**Computed values for films that contain aluminium: mean nearest-neighbour distance and surface energy**

Using MACE with MACE-MPA-0, the mean nearest-neighbour distance and surface energy were calculated for 10 films that contain aluminium, and the results are gathered in the table.

```
crystal           crystal structure    film  mean nearest-neighbour distance (Å)  surface energy (J/m²)
TaAlO4(001)                    C2/m  18.6 Å                                 1.88                   0.77
YAlO3(11-20)                   R-3c   7.9 Å                                 1.95                   1.17
AlGaIn4N6(010)                   Cm  15.3 Å                                 2.01                   1.43
ScAl2InN4(110)                 Imma   6.5 Å                                 2.07                   0.83
AlInSbN(11-20)                 P3m1   7.9 Å                                 2.12                   0.24
Nb2AlC(10-10)              P6_3/mmc  10.7 Å                                 2.31                   2.56
Al2GaAsP2(010)                 Imm2   5.9 Å                                 2.35                   0.72
Al3NiCu(11-20)                 P3m1   6.1 Å                                 2.43                   1.33
Al4Sb2AsP(11-20)                R3m  10.5 Å                                 2.48                   0.50
Al4NiCu2(11-20)                 R3m   4.1 Å                                 2.53                   1.19
```

Within this table, the surface energy and the mean nearest-neighbour distance show no clear relation to each other. With a surface energy of 1.17 J/m² for YAlO3(11-20) and 1.19 J/m² for Al4NiCu2(11-20), the two are almost alike in this respect, but their mean nearest-neighbour distance is quite different: 1.95 Å against 2.53 Å.